Worked example: net spin moment per atom, degree of spin polarisation near the Fermi level and density of states near the Fermi level of crystals that contain sulfur

Consider the following 8 crystals that contain sulfur. Their net spin moment per atom, degree of spin polarisation near the Fermi level and density of states near the Fermi level were calculated using VASP 6.6.1 at the PBE level, and the results are given in the table. The crystal structures had been relaxed beforehand with PBE+D3(BJ).

```
crystal	structure	net moment per atom (μB)	degree of spin polarisation (%)	DOS within 0.2 eV of the Fermi level (states/eV per atom)
TaReSe2S2	P3m1	0.034	8	0.731
VBiS4	P-6m2	0.137	19	0.686
TaReSe2S2	P-6m2	0.060	22	0.674
VSnSeS3	P3m1	0.050	34	0.539
VWSeS3	P3m1	0.127	45	0.343
VMoSeS3	P3m1	0.127	46	0.336
ZrVS4	P-6m2	0.128	52	0.326
VSn2S6	P-3m1	0.112	86	0.298
```

Of all the crystals listed, VSn2S6 has the highest degree of spin polarisation near the Fermi level (86 %) and TaReSe2S2 (P3m1) the lowest (8 %). Without a single exception, the crystal that comes first by degree of spin polarisation near the Fermi level comes last by density of states near the Fermi level, and so on down the table. Averaged over the 5 crystals that contain selenium, the degree of spin polarisation near the Fermi level comes to 31 %, compared with 52 % for the rest.